# Effective electron mass and formation energy for crystals of three elements

The data set covers 14 crystals of three elements. Their effective electron mass and formation energy are computed values, from r2SCAN calculations run in VASP 6.6.1. Mean atomic masses are included for reference and are derived from the formulae, not from the calculations.

| crystal | structure | electron mass (mₑ) | formation energy (eV/atom) | mean atomic mass (u) |
|---|---|---|---|---|
| ScTaO4 | P2_1 | 2.237 | −3.48 | 48 |
| CaSiN2 | I-42d | 1.330 | −1.47 | 24 |
| Li6VBr8 | Fm-3m | 1.271 | −1.76 | 49 |
| Na3TlF6 | Fm-3m | 0.665 | −2.47 | 39 |
| BaSrO4 | Pmmn | 0.587 | −2.13 | 48 |
| Y2MgO4 | I4/mmm | 0.522 | −3.46 | 38 |
| K2CdCl4 | I4/mmm | 0.506 | −1.84 | 47 |
| BaHI | P4/nmm | 0.488 | −1.53 | 88 |
| GeSnO4 | Pc | 0.462 | −1.61 | 43 |
| Mg3ZnSe4 | R-3m | 0.282 | −1.22 | 57 |
| Pb3SeS2 | I4/mmm | 0.168 | −0.67 | 127 |
| Zn5Te4Se | R3m | 0.143 | −0.61 | 92 |
| Ga3AlAs4 | P-43m | 0.077 | −0.50 | 67 |
| In5As2P3 | R3m | 0.043 | −0.37 | 82 |

As a rule, though not without exception, a higher formation energy is accompanied by a smaller effective electron mass in this set. One counter-example is CaSiN2, whose formation energy of −1.47 eV/atom is higher than the −3.46 eV/atom of Y2MgO4. Even so, its effective electron mass is larger, at 1.330 mₑ compared with 0.522 mₑ. The mean effective electron mass is 0.198 mₑ for the 3 crystals that contain selenium and 0.744 mₑ for those that do not.